This section reports the ionisation energy, electron affinity and minimum direct gap of 10 sheets that contain tellurium. The values were computed at the LDA level using GPAW 26.7.0. The crystal structures had been relaxed with PBE before these calculations.

```
crystal,ionisation energy (eV),electron affinity (eV),minimum direct gap (eV)
ZrTeSe,6.07,5.62,0.51
Bi2As4Te3Se6,5.77,5.15,0.70
Sb2Te3,4.99,4.26,0.81
Bi2Sb2Te3SeS2,5.66,5.11,0.83
BiSb3Te4Se2,5.38,4.79,0.93
Bi2Sb4Te3Se6,5.79,5.16,0.98
Bi5SbTe9,5.58,4.82,1.04
WTeSe,5.10,3.93,1.18
Sc2Sb2Te3SeS2,5.64,4.95,1.29
GaTe,5.23,3.90,1.53
```

The table shows a tendency for the electron affinity to grow as the ionisation energy grows. The tendency does not hold for GaTe and Sb2Te3. Of the two, GaTe has the higher ionisation energy, at 5.23 eV compared with 4.99 eV. Its electron affinity, however, is smaller: 3.90 eV compared with 4.26 eV. The electron affinity ranges from 3.90 eV for GaTe to 5.62 eV for ZrTeSe. Among the 7 entries that contain selenium, the mean electron affinity is 4.96 eV. Among the other entries, it is 4.33 eV.